## Computed values for crystals that contain bromine: band gap and volume per atom

This table gives 9 crystals that contain bromine and their band gap and volume per atom. All values come from r2SCAN+D3(BJ) calculations run in VASP 6.6.1.

\begin{tabular}{lrr}
\hline
crystal & band gap (eV) & volume per atom (Å³) \\
\hline
Cs3BiSbBr9 (P3m1) & 2.45 & 37.748 \\
RbK3Se2Br6Cl6 (R3m) & 2.20 & 29.014 \\
K2SeBr3Cl3 (R-3m) & 2.19 & 28.725 \\
HgBr2 (R-3m) & 1.97 & 29.840 \\
ZrHf2TiBr4N4 (Fmm2) & 1.76 & 20.404 \\
CdGeBr6 (R3) & 1.73 & 29.466 \\
BiBr (C2/m) & 0.86 & 35.005 \\
SnAsBr (P3m1) & 0.55 & 28.488 \\
RbHgBr3 (cubic perovskite) & 0.00 & 34.063 \\
\hline
\end{tabular}

Among these crystals, the volume per atom is largest for Cs3BiSbBr9 and smallest for ZrHf2TiBr4N4. The values are 37.748 Å³ and 20.404 Å³. Knowing the band gap of a crystal in this table says little about its volume per atom. ZrHf2TiBr4N4 and CdGeBr6 show how the volume per atom can differ at a similar band gap. The band gap is 1.76 eV and 1.73 eV. The volume per atom is 20.404 Å³ and 29.466 Å³.